### Calculated change in volume per atom and distance to the site's neighbours of point defects in crystals that contain germanium

Below are change in volume per atom and distance to the site's neighbours of 18 point defects in crystals that contain germanium. All values were calculated with PBEsol in GPAW 26.7.0.

| crystal | crystal structure | defect | change in volume (%) | mean distance to neighbours (Å) |
|---|---|---|---|---|
| Ba2Ge | Pnma | Sn-doped, cell of 24 atoms | 1.6 | 3.608 |
| NbGeSb | P4/nmm | As-doped, cell of 24 atoms | −1.3 | 2.988 |
| Ru4Si3Ge | R3 | In-doped, cell of 32 atoms | 1.4 | 2.782 |
| Ta3SiGe5 | C2 | Nb-doped, cell of 27 atoms | 0.0 | 2.762 |
| Mo4Si3Ge5 | Pm | 10% As | 0.1 | 2.759 |
| WMoSi3Ge | P4mm | Sb-doped, cell of 24 atoms | 2.2 | 2.736 |
| Si2Ge | P3m1 | Mg-doped, cell of 24 atoms | 2.3 | 2.582 |
| SiGe3 | P3m1 | Sn-doped, cell of 36 atoms | 1.3 | 2.573 |
| Co8Si7Ge | R3 | Ni-doped, cell of 32 atoms | 0.2 | 2.537 |
| Si11Ge | P3m1 | In-doped, cell of 48 atoms | 0.8 | 2.511 |
| SiGe7 | Amm2 | Ga-doped, cell of 32 atoms | −0.1 | 2.454 |
| Si3Ge3Sn2 | Cm | 25% Ga | −2.7 | 2.447 |
| Si3Ge5 | P-43m | 16.7% Ga | 0.9 | 2.425 |
| Si5Ge2Sn | P3m1 | Al-doped, cell of 32 atoms | 0.4 | 2.417 |
| SiGe | Pmna | 6.25% P, −3% biaxial strain in the (001) plane | −0.1 | 2.364 |
| Ge3N4 | I-43d | S-doped, cell of 28 atoms | 5.2 | 2.253 |
| GeO2 | P4_2/mnm | Hf-doped, cell of 24 atoms | 4.4 | 2.038 |
| Si3GeC2 | Imm2 | 10% B | 1.5 | 1.979 |

Distance to the site's neighbours ranges from 1.979 Å for Si3GeC2 with 10% B to 3.608 Å for Sn-doped Ba2Ge. The distance to the site's neighbours does not follow the change in volume per atom in any clear way here.